Surface energy and density of states near the Fermi level for a set of films with (10-10) faces that contain ruthenium

This table holds calculated surface energy and density of states near the Fermi level for 8 films with (10-10) faces that contain ruthenium. The calculations used PBE and were run in VASP 6.6.1.

| crystal | crystal structure | film | surface energy (J/m²) | DOS within 0.2 eV of the Fermi level (states/eV per atom) |
|---|---|---|---|---|
| NbAl2Ru3(10-10) | P-3m1 | 11.3 Å | 2.51 | 0.6 |
| Ti3Ta3Cu2Ru4(10-10) | P-3m1 | 7.6 Å | 2.32 | 0.9 |
| RuMoP(10-10) | P-62m | 21.0 Å | 2.49 | 0.9 |
| TiNbAl2Ru4(10-10) | R-3m | 3.8 Å | 2.65 | 1.0 |
| Ru(10-10) | hcp | 11.8 Å | 2.97 | 1.2 |
| RhRu2(10-10) | CdI2 type | 11.7 Å | 2.79 | 1.3 |
| CoRu(10-10) | P-3m1 | 6.9 Å | 2.41 | 1.3 |
| NiRu(10-10) | R-3m | 6.1 Å | 2.48 | 1.8 |

The density of states near the Fermi level does not follow the surface energy in any clear way in these data. Of all crystals listed, Ru(10-10) has the highest surface energy (2.97 J/m²) and Ti3Ta3Cu2Ru4(10-10) the lowest (2.32 J/m²).